Below you will find 8 chromium-doped crystals. Their change in volume per atom, distance to the site's neighbours and substitution energy were calculated with MACE-MPA-0, and MACE 0.3.16 was the program used.

\begin{tabular}{lrrrrr}
\hline
crystal & crystal structure & defect & change in volume (\%) & mean distance to neighbours (Å) & substitution energy (eV) \\
\hline
NbN & WC type & Cr-doped, cell of 36 atoms & -0.809 & 2.228 & 1.9 \\
AlNi & CsCl type & Cr-doped, cell of 32 atoms & 0.358 & 2.512 & 1.8 \\
AuSn & NiAs type & Cr-doped, cell of 32 atoms & -0.809 & 2.818 & 1.0 \\
TiAl4Mo & C2/m & Cr-doped, cell of 24 atoms & -0.479 & 2.791 & 0.5 \\
Mo3Te4 & R-3 & Cr-doped, cell of 28 atoms & -0.278 & 2.739 & 0.5 \\
Fe2Co3Ge & P-3m1 & Cr-doped, cell of 36 atoms & 0.019 & 2.482 & 0.4 \\
WSi2 & I4/mmm & Cr-doped, cell of 27 atoms & -0.855 & 2.582 & 0.4 \\
Mo & bcc & Cr-doped, cell of 32 atoms & -0.609 & 2.698 & 0.3 \\
\hline
\end{tabular}

Next, look at distance to the site's neighbours against substitution energy. Here the values do not follow any clear pattern. On average, the distance to the site's neighbours is 2.743 Å for the 3 crystals that contain molybdenum and 2.524 Å for the remaining ones.

The defects are neutral, and their energies are for atoms exchanged with the pure elements.